### Band gap and density of crystals of space group Cm that contain sulfur: calculated values

Calculations were carried out with the unnamed plane-wave code at the PBE level for 12 crystals of space group Cm that contain sulfur. The band gap and density obtained are listed below. The column for the mean atomic mass is given by the formula and does not depend on the calculations.

```
crystal        band gap (eV)  mean atomic mass (u)  density (g/cm³)
Zn4Cd2Te2SeS3          0.284                  76.4            4.951
Cd5Te4S                0.272                 110.5            5.380
Ta3SeS3                0.000                 102.6            9.318
Ba4Cu2S3O3             0.225                  68.4            5.095
Ta3Se3S                0.000                 116.0           10.044
ZnCd3Se2S2             0.748                  78.1            4.949
Zn3HgTe2SeS            0.337                  95.4            5.827
Zn4Cd2TeSe2S3          0.334                  72.3            4.881
In2Te2S                0.000                 103.4            4.943
Zn2Cd3S5               1.288                  62.8            4.440
AlGa2InS6              1.001                  47.4            3.518
CdHgS2                 0.249                  94.3            5.916
```

Where the band gap is larger, the mean atomic mass is mostly lower. Not every pair fits. For Zn3HgTe2SeS the band gap is 0.337 eV and the mean atomic mass is 95.4 u. For Ba4Cu2S3O3 they are 0.225 eV and 68.4 u. The mean atomic mass of Zn3HgTe2SeS is higher, although its band gap is larger. Such calculations leave open whether all of these crystals can be produced, and some of them exist only on paper.